**Table of band gaps for crystals of four elements**

For 6 crystals of four elements, the band gaps were calculated with PW91+SOC. The program used was GPAW 26.7.0. The table below shows the results. All structures had first been relaxed with PBE. The properties were then calculated with another method. Only the mean atomic mass does not come from the calculations. It is computed from the formula.

| crystal | structure | mean atomic mass (u) | band gap (eV) |
|---|---|---|---|
| Hf5NbC3N3 | P3m1 | 89 | 0.00 |
| GaInAsN | R3m | 68 | 0.00 |
| Al3Ga3AsN5 | Cm | 36 | 0.00 |
| KAgPdBr4 | Pmmm | 82 | 0.78 |
| KLiPdBr4 | Pmmm | 67 | 0.87 |
| CsKPdBr4 | Pmmm | 85 | 1.18 |

For GaInAsN and KLiPdBr4, the mean atomic mass is 68 u and 67 u, respectively, which is nearly the same. The band gap is 0.00 eV and 0.87 eV, which is clearly different. For these crystals, the mean atomic mass and the band gap are not related in any obvious way. Split the table in two groups. The 3 crystals that contain potassium have a mean band gap of 0.94 eV, and all others have a mean of 0.00 eV.

This type of calculation does not establish that all of these crystals can be made, and some of them have never existed outside calculations.